The table below lists the mean nearest-neighbour distance and minimum direct gap of 11 crystals of space group P-4m2, all calculated with PBEsol in VASP.

```
crystal,mean nearest-neighbour distance (Å),minimum direct gap (eV)
Ga3CuP2Te2,2.43,0.283
ZrTiS4,2.47,0.285
Cs2Ge2I3Cl3,2.96,0.347
Al3AuAs2Se2,2.46,0.445
Al2Ga2Sb3P,2.57,0.624
TaVCu6Se8,2.39,1.097
Zn4TeS3,2.37,1.135
AlAgS2,2.33,1.447
Al3InP4,2.39,1.464
Ba2Zr2N3F3,2.29,1.717
Hf3SiO8,1.97,1.870
```

- In most rows, minimum direct gap and mean nearest-neighbour distance pull in opposite directions: a larger minimum direct gap usually comes with a smaller mean nearest-neighbour distance.
- One pair that goes against it is Al2Ga2Sb3P and Ga3CuP2Te2. Although Al2Ga2Sb3P has the larger minimum direct gap, 0.624 eV compared with 0.283 eV, its mean nearest-neighbour distance of 2.57 Å is larger than the 2.43 Å of Ga3CuP2Te2.
- The largest minimum direct gap in the table belongs to Hf3SiO8, at 1.870 eV, and the smallest minimum direct gap to Ga3CuP2Te2, at 0.283 eV.